Calculated quantities: gap between filled and empty levels and maximum atomic spin moment. Set: 8 point defects in crystals that contain lutetium. Method: r2SCAN. Program: VASP. The geometries are those obtained from an earlier relaxation with PBE.

| crystal | crystal structure | defect | gap between filled and empty levels (eV) | max. spin moment of an atom (μB) |
|---|---|---|---|---|
| LuYTa2O8 | P2 | Li interstitial, cell of 25 atoms | 0.000 | 0.476 |
| LaLuTa2O8 | C2 | Hf-doped, cell of 24 atoms | 0.000 | 0.204 |
| LuScTa2O8 | P2 | Mo-doped, cell of 24 atoms | 0.707 | 0.827 |
| LuTaO4 | P2/c | Ir-doped, cell of 24 atoms | 0.252 | 1.140 |
| LuYSi2O7 | C2 | 14.3% N | 1.404 | 0.558 |
| LuYO3 | P3m1 | 16.7% Zr | 0.000 | 0.596 |
| LuBi2ClO4 | P4/mmm | Bi interstitial, cell of 33 atoms | 0.022 | 0.466 |
| NaLuO2 | I4_1/amd | Pb-doped, cell of 32 atoms | 0.900 | 0.279 |

Maximum atomic spin moment ranges from 0.204 μB for Hf-doped LaLuTa2O8 to 1.140 μB for Ir-doped LuTaO4. The values of gap between filled and empty levels and maximum atomic spin moment in the table are not related in a clear way.